None of the values below were measured. The change in volume per atom, density of states near the Fermi level and distance to the site's neighbours of these 12 point defects in crystals that contain lutetium were calculated with PBEsol in VASP.

| crystal | crystal structure | defect | change in volume (%) | DOS within 0.4 eV of the Fermi level (states/eV per atom) | mean distance to neighbours (Å) |
|---|---|---|---|---|---|
| Lu2Al8Co | P4/mmm | Ti-doped, cell of 33 atoms | -1.9 | 0.327 | 2.86 |
| LuCu5 | I-4m2 | Zr-doped, −2% biaxial strain in the (001) plane, cell of 24 atoms | -0.6 | 0.458 | 2.84 |
| LuNi2B2C | I4/mmm | 25% Al | 4.1 | 0.352 | 2.21 |
| Lu2AgIrBi2 | R3m | Pd-doped, cell of 24 atoms | -0.9 | 0.177 | 2.85 |
| LuN | I4/mmm | 12.5% Hf, −0.8% biaxial strain in the (001) plane | -1.1 | 0.090 | 2.27 |
| LuS | rock salt | 25% Cl | 0.3 | 0.482 | 2.68 |
| LuPtBi | half-Heusler | 25% Ni | -2.7 | 0.100 | 2.78 |
| LuB2C2 | P4/mbm | 25% N | -1.3 | 0.168 | 1.53 |
| LuTe | NiAs type | 5.56% I | -0.1 | 0.673 | 3.02 |
| Lu2InPd2 | P4/mbm | 12.5% Cu | -0.6 | 0.582 | 2.85 |
| LuFe2 | cubic Laves | 12.5% Ta | -1.4 | 0.883 | 2.89 |
| LuAl2 | cubic Laves | Sr-doped, cell of 24 atoms | 2.3 | 0.491 | 3.30 |

Looking at distance to the site's neighbours alone, Sr-doped LuAl2 leads with 3.30 Å, and LuB2C2 with 25% N trails with 1.53 Å. By and large, the larger the distance to the site's neighbours, the higher the density of states near the Fermi level. The tendency has exceptions, among them Pd-doped Lu2AgIrBi2 and LuS with 25% Cl. Although the distance to the site's neighbours of Pd-doped Lu2AgIrBi2 is larger, at 2.85 Å against 2.68 Å, its density of states near the Fermi level is lower: 0.177 states/eV per atom against 0.482 states/eV per atom.